Calculated outward shift of the neighbours and defect formation energy for point defects in crystals that contain molybdenum

For 15 point defects in crystals that contain molybdenum, the outward shift of the neighbours and defect formation energy were calculated with rev-vdW-DF2, using VASP 6.6.1, and are collected in the following table.

```
crystal     crystal structure                                                                       defect  mean outward shift of neighbours (Å)  defect formation energy (eV)
TaMo3Se4S4               P3m1                            Mo-on-Se antisite (site 2 of 4), cell of 36 atoms                                 -0.23                          4.28
W3MoTe4Se4               P3m1                             W-on-Te antisite (site 1 of 4), cell of 36 atoms                                 -0.19                          4.15
Mo4Te6SeS                P3m1                                   Mo vacancy (site 2 of 4), cell of 35 atoms                                 -0.09                          3.16
WMo3Te7S                 P3m1                                   Mo vacancy (site 3 of 3), cell of 35 atoms                                 -0.08                          3.30
W3MoSe8                  Pmm2                                   Se vacancy (site 2 of 4), cell of 23 atoms                                 -0.08                          3.09
MoTeS                   P-3m1  Mo-on-Te antisite, +3% biaxial strain in the (0001) plane, cell of 24 atoms                                 -0.08                          4.20
Nb2WMoS8                 Pmm2                             Mo-on-S antisite (site 4 of 4), cell of 24 atoms                                 -0.03                          3.83
TiTa2MoS8                Pmm2                            Mo-on-Ta antisite (site 2 of 2), cell of 24 atoms                                 -0.03                          0.50
MoS2                      R3m         Mo vacancy, −1% biaxial strain in the (0001) plane, cell of 35 atoms                                 -0.01                          7.05
W2Mo2Se7S                  Pm                                  Mo vacancy (next to 6 Se), cell of 23 atoms                                 -0.01                          4.79
TiMoS4                  P-6m2                                          Mo-on-Ti antisite, cell of 24 atoms                                 -0.01                          1.47
WMoSe4                   Pmmn                                           Mo-on-W antisite, cell of 24 atoms                                  0.00                         -0.39
TiMoTe2S2                P3m1                                                 Ti vacancy, cell of 23 atoms                                  0.00                          3.36
TiMo3Se4S4               Pmm2                  Mo-on-Se antisite (next to 2 Mo and 1 Ti), cell of 24 atoms                                  0.02                          3.11
NbW2MoS8                 Pmm2                                    W vacancy (site 1 of 2), cell of 23 atoms                                  0.03                          6.17
```

In this table, the defect formation energy does not follow the outward shift of the neighbours in any clear way. Averaged over the 4 crystals that contain titanium, the outward shift of the neighbours comes to 0.00 Å. The other crystals give a mean of -0.07 Å.

All defects are neutral, and the energies given are for atoms exchanged with the pure elements.